# Calculated surface energy and mean nearest-neighbour distance of films with (111) faces

The table lists the surface energy and mean nearest-neighbour distance of 12 films with (111) faces. All values were calculated with SevenNet-l3i5 in SevenNet 0.13.0.

```
crystal     crystal structure    film  surface energy (J/m²)  mean nearest-neighbour distance (Å)
Co(111)                   fcc   8.0 Å                    1.9                               2.4459
Ag2O(111)               Pn-3m  11.1 Å                    0.4                               2.0780
Ti3Ag(111)         Cu3Au type   9.3 Å                    1.0                               2.7430
CaF2(111)            fluorite   6.3 Å                    0.4                               2.3552
NbCo3(111)         Cu3Au type  10.3 Å                    1.7                               2.5388
SnF2(111)            fluorite   6.7 Å                    0.0                               2.2601
Fe3Pt(111)         Cu3Au type   6.4 Å                    1.6                               2.5081
CoSi2(111)           fluorite  18.4 Å                    1.3                               2.3079
AlNi3(111)         Cu3Au type   8.1 Å                    2.0                               2.4798
FeNi3(111)         Cu3Au type   6.0 Å                    2.1                               2.4673
Rh(111)                   fcc   4.4 Å                    1.7                               2.7018
LaSn3(111)         Cu3Au type   8.3 Å                    0.3                               3.1768
```

The surface energy ranges from 0.0 J/m² for SnF2(111) to 2.1 J/m² for FeNi3(111). The surface energy varies without a clear dependence on the mean nearest-neighbour distance.